This table gives calculated values of the minimum direct gap and lattice parameter c for 10 crystals of space group Pmm2 that contain tin, with every calculation done in VASP at the r2SCAN level.

| crystal | minimum direct gap (eV) | c (Å) |
|---|---|---|
| Si2GeSn | 0.5 | 5.81 |
| Si3Ge4Sn | 0.5 | 5.68 |
| Si4Ge3Sn | 0.6 | 5.66 |
| KScSn2O6 | 2.3 | 5.14 |
| ZnCdSnO3 | 1.0 | 4.97 |
| MgCdSnO3 | 1.1 | 4.94 |
| Mg2TiSnO6 | 2.9 | 4.77 |
| Ti2SnPb3O9 | 2.5 | 4.16 |
| Ba2TiSnO6 | 3.1 | 4.12 |
| WSnO5 | 0.9 | 3.83 |

The mean minimum direct gap of the other crystals is 1.0 eV, while the 3 that contain titanium reach a mean of 2.8 eV. There is a tendency in the table for a larger minimum direct gap to go together with a smaller lattice parameter c, even if not every crystal fits it. Not all crystals fit this pattern, as the case of KScSn2O6 and WSnO5 shows: the minimum direct gap of KScSn2O6 is larger (2.3 eV against 0.9 eV), while its lattice parameter c is larger (5.14 Å against 3.83 Å).